### Table of longitudinal speed of sound and refractive index for crystals that contain silicon

Each of the 9 crystals that contain silicon in the table was calculated with PBEsol in VASP, and the columns give the resulting longitudinal speed of sound and refractive index.

| crystal | longitudinal speed of sound (km/s) | long-wavelength refractive index |
|---|---|---|
| ZrHfSiGeO8 (I-4m2) | 7.508 | 2.06 |
| ZnSiO3 (Pnma) | 9.025 | 2.02 |
| HfSi2SnO8 (I-4m2) | 7.507 | 1.99 |
| SiGe3N4O2 (P1) | 6.586 | 1.97 |
| SiGeO4 (Cmmm) | 9.592 | 1.97 |
| Si3SnO8 (Immm) | 9.428 | 1.93 |
| MgZnSi2O6 (R3) | 8.675 | 1.87 |
| Mg3ZnSiGeO8 (P3m1) | 6.740 | 1.81 |
| Mg4SiGeO8 (F-43m) | 9.007 | 1.79 |

The refractive index does not follow the longitudinal speed of sound in any clear way here. The refractive index ranges from 1.79 for Mg4SiGeO8 to 2.06 for ZrHfSiGeO8.